Gap between filled and empty levels and defect formation energy of point defects in crystals that contain silicon

The table lists gap between filled and empty levels and defect formation energy for 7 point defects in crystals that contain silicon, calculated with PBEsol in VASP.

\begin{tabular}{lrrrr}
\hline
crystal & crystal structure & defect & gap between filled and empty levels (eV) & defect formation energy (eV) \\
\hline
Si5Ge3 & Cm & Ge vacancy (site 2 of 3), cell of 31 atoms & 0.000 & 3.423 \\
CdCu2SiSe4 & I-4 & Se interstitial, cell of 33 atoms & 0.333 & 1.877 \\
Zn4Si3GeN8 & P1 & Zn vacancy (site 1 of 4), cell of 31 atoms & 0.000 & 5.063 \\
Si5Ge2 & Cm & Ge-on-Si antisite (site 9 of 10), cell of 28 atoms & 0.402 & -0.031 \\
Si5Ge2C3 & C2 & C-on-Ge antisite, cell of 30 atoms & 0.441 & 0.154 \\
Si3Sn3N8 & C2 & Sn vacancy (site 2 of 2), cell of 27 atoms & 0.000 & 7.852 \\
SiC3 & P-4m2 & Si-on-C antisite (next to 2 C and 2 Si), +1\% biaxial strain in the (001) plane, cell of 32 atoms & 0.406 & 3.385 \\
\hline
\end{tabular}

The defect formation energy of the Ge vacancy in Si5Ge3 (3.423 eV) is close to that of the Si-on-C antisite in SiC3 (3.385 eV), yet their gap between filled and empty levels differs clearly, 0.000 eV against 0.406 eV. The defect formation energy and the gap between filled and empty levels largely run against each other: a higher defect formation energy usually comes with a smaller gap between filled and empty levels. The C-on-Ge antisite in Si5Ge2C3 departs from this. Its defect formation energy is higher than that of the Ge-on-Si antisite in Si5Ge2 (0.154 eV against -0.031 eV), yet its gap between filled and empty levels is larger (0.441 eV against 0.402 eV). Only neutral defects are considered. Atoms are exchanged with the pure elements.